**Crystals that contain silicon: formation energy, density and mean nearest-neighbour distance**

The table below gives the formation energy, density and mean nearest-neighbour distance for 9 crystals that contain silicon. All numbers come from LDA calculations run in SIESTA 5.4.2.

```json
[
  {"crystal": "Co2Ni2Si3Ge", "structure": "Pm", "formation energy (eV/atom)": -0.57, "density (g/cm³)": 7.0, "mean nearest-neighbour distance (Å)": 2.25},
  {"crystal": "Si2GeC2", "structure": "Cm", "formation energy (eV/atom)": 0.13, "density (g/cm³)": 4.2, "mean nearest-neighbour distance (Å)": 1.94},
  {"crystal": "HfTa3Si4", "structure": "Pm", "formation energy (eV/atom)": -0.58, "density (g/cm³)": 11.5, "mean nearest-neighbour distance (Å)": 2.49},
  {"crystal": "SiSn7", "structure": "I-42m", "formation energy (eV/atom)": 0.06, "density (g/cm³)": 7.0, "mean nearest-neighbour distance (Å)": 2.86},
  {"crystal": "ZrTi2VSi8", "structure": "Pmm2", "formation energy (eV/atom)": -0.63, "density (g/cm³)": 4.6, "mean nearest-neighbour distance (Å)": 2.48},
  {"crystal": "GaSi", "structure": "zinc blende", "formation energy (eV/atom)": 0.32, "density (g/cm³)": 3.8, "mean nearest-neighbour distance (Å)": 2.41},
  {"crystal": "TiSi2O6", "structure": "C222", "formation energy (eV/atom)": -3.17, "density (g/cm³)": 2.4, "mean nearest-neighbour distance (Å)": 1.63},
  {"crystal": "ZrSi4Ge5", "structure": "R3m", "formation energy (eV/atom)": 0.14, "density (g/cm³)": 4.2, "mean nearest-neighbour distance (Å)": 2.42},
  {"crystal": "ZrHfTa2Si2", "structure": "Fmm2", "formation energy (eV/atom)": -0.71, "density (g/cm³)": 11.5, "mean nearest-neighbour distance (Å)": 2.63}
]
```

Most crystals with a larger mean nearest-neighbour distance also show a higher density. This does not have to hold for every pair. The trend does not hold for SiSn7 and HfTa3Si4. SiSn7 has a mean nearest-neighbour distance of 2.86 Å, while HfTa3Si4 has 2.49 Å. However, SiSn7 has a density of 7.0 g/cm³, which is lower than the 11.5 g/cm³ of HfTa3Si4. HfTa3Si4 has a mean nearest-neighbour distance of 2.49 Å, and ZrTi2VSi8 has 2.48 Å. These are nearly the same. Their values of density, 11.5 g/cm³ and 4.6 g/cm³, are clearly different.